A look at gap between filled and empty levels, maximum shift of a host atom and defect formation energy in point defects in crystals that contain aluminium

Calculations with r2SCAN in the unnamed code give the gap between filled and empty levels, maximum shift of a host atom and defect formation energy of 6 point defects in crystals that contain aluminium, collected in the table below.

<table>
<tr><th>crystal</th><th>crystal structure</th><th>defect</th><th>gap between filled and empty levels (eV)</th><th>max. shift of a host atom (Å)</th><th>defect formation energy (eV)</th></tr>
<tr><td>AlGa3In3Sb7</td><td>R3m</td><td>H interstitial, cell of 43 atoms</td><td>0.000</td><td>0.538</td><td>1.26</td></tr>
<tr><td>Al5Ga3AsP7</td><td>R3m</td><td>P vacancy (site 3 of 7), cell of 47 atoms</td><td>0.000</td><td>0.449</td><td>4.03</td></tr>
<tr><td>Al2In5P5N2</td><td>Imm2</td><td>P-on-N antisite (next to 2 Al and 2 In), cell of 28 atoms</td><td>0.508</td><td>0.355</td><td>-0.74</td></tr>
<tr><td>Al2InSb3</td><td>Cm</td><td>Al-on-In antisite (site 2 of 2), cell of 24 atoms</td><td>1.260</td><td>0.125</td><td>-0.05</td></tr>
<tr><td>GaAlN2</td><td>P3m1</td><td>N vacancy (site 6 of 6), cell of 47 atoms</td><td>0.000</td><td>0.081</td><td>4.39</td></tr>
<tr><td>Al5GaAs3P3</td><td>P3m1</td><td>As-on-P antisite (site 3 of 3), cell of 48 atoms</td><td>1.643</td><td>0.061</td><td>0.22</td></tr>
</table>

Where the defect formation energy is higher, the gap between filled and empty levels is mostly smaller. Not every pair fits. With a defect formation energy of 0.22 eV, the As-on-P antisite in Al5GaAs3P3 is ahead of the P-on-N antisite in Al2In5P5N2 at -0.74 eV, but its gap between filled and empty levels of 1.643 eV is larger than the 0.508 eV of the P-on-N antisite in Al2In5P5N2.